The density of states near the Fermi level, Young's modulus, transverse speed of sound and formation energy of 8 crystals that contain nitrogen were computed with PBE in the unnamed code. The table collects the results.

```
crystal            DOS within 0.2 eV of the Fermi level (states/eV per atom)  Young's modulus (GPa)  transverse speed of sound (km/s)  formation energy (eV/atom)
ScHfN2 (P4/nmm)                                                        0.232                  404.6                               4.3                       −1.84
ZrHfN2 (Pmmn)                                                          0.241                  385.2                               3.9                       −1.66
Sc2VN3 (P-3m1)                                                         0.294                  411.9                               5.9                       −1.59
TiTaN2 (I4_1/amd)                                                      0.440                  415.1                               4.0                       −1.32
TiTaN2 (Imm2)                                                          0.651                  472.1                               4.3                       −1.25
Nb3Cr2N5 (C2/m)                                                        0.475                  327.4                               4.1                       −0.74
NbMoN2 (P-3m1)                                                         0.412                  512.8                               4.9                       −0.69
In3AsN2 (I-4m2)                                                        0.164                   75.0                               2.1                        0.16
```

The transverse speed of sound tends to be higher in crystals whose Young's modulus is higher. Compare TiTaN2 (I4_1/amd) and ScHfN2. The Young's modulus is 415.1 GPa for TiTaN2 (I4_1/amd) and 404.6 GPa for ScHfN2. The transverse speed of sound of TiTaN2 (I4_1/amd), 4.0 km/s, is nevertheless lower than that of ScHfN2, 4.3 km/s.

Of all entries, NbMoN2 has the highest Young's modulus (512.8 GPa). In3AsN2 has the lowest (75.0 GPa). With almost equal Young's moduli (404.6 GPa and 411.9 GPa), ScHfN2 and Sc2VN3 still differ in transverse speed of sound: 4.3 km/s against 5.9 km/s.